Density of states near the Fermi level, change in volume per atom and distance to the site's neighbours of point defects in crystals that contain titanium

Below are density of states near the Fermi level, change in volume per atom and distance to the site's neighbours for 12 point defects in crystals that contain titanium. They come from calculations with PBEsol, carried out in VASP.

```
crystal	crystal structure	defect	DOS within 0.4 eV of the Fermi level (states/eV per atom)	change in volume (%)	mean distance to neighbours (Å)
TiRuO4	Cmmm	12.5% N	0.323	2.5	1.95
TiMoN2	P-6m2	25% Sn	0.514	4.2	2.09
TiAl2Mo3C2	P3m1	B-doped, cell of 32 atoms	0.458	0.6	2.13
Ti2GaC	P6_3/mmc	25% B	0.465	1.8	2.15
Ti4TaC5	R-3m	6.67% N	0.239	-0.3	2.19
Zr4Ti4N5	P-4m2	10% C	0.572	0.6	2.20
TiNiSi2	P4/mmm	V-doped, cell of 32 atoms	0.532	-0.8	2.57
Ti3PtSi4	Pm	25% Al	0.579	2.4	2.65
TiAl6Mo	P4/mmm	Ge-doped, cell of 32 atoms	0.403	-0.1	2.77
Ti6AuIr	Pm-3	Pd-doped, cell of 32 atoms	1.196	-0.3	2.78
TiTaAl6	P4/mmm	Nb-doped, cell of 32 atoms	0.315	0.0	2.82
Ti2AlC	P6_3/mmc	25% Zn	0.483	-0.4	2.94
```

On the whole, the change in volume per atom falls as the distance to the site's neighbours rises: where the distance to the site's neighbours is larger, the change in volume per atom is mostly smaller. Compare Nb-doped TiTaAl6 and V-doped TiNiSi2: distance to the site's neighbours 2.82 Å and 2.57 Å, change in volume per atom 0.0 % and −0.8 %. Here the crystal with the larger distance to the site's neighbours has the larger change in volume per atom, against the trend. The largest distance to the site's neighbours in the table belongs to Ti2AlC with 25% Zn (2.94 Å), the smallest to TiRuO4 with 12.5% N (1.95 Å).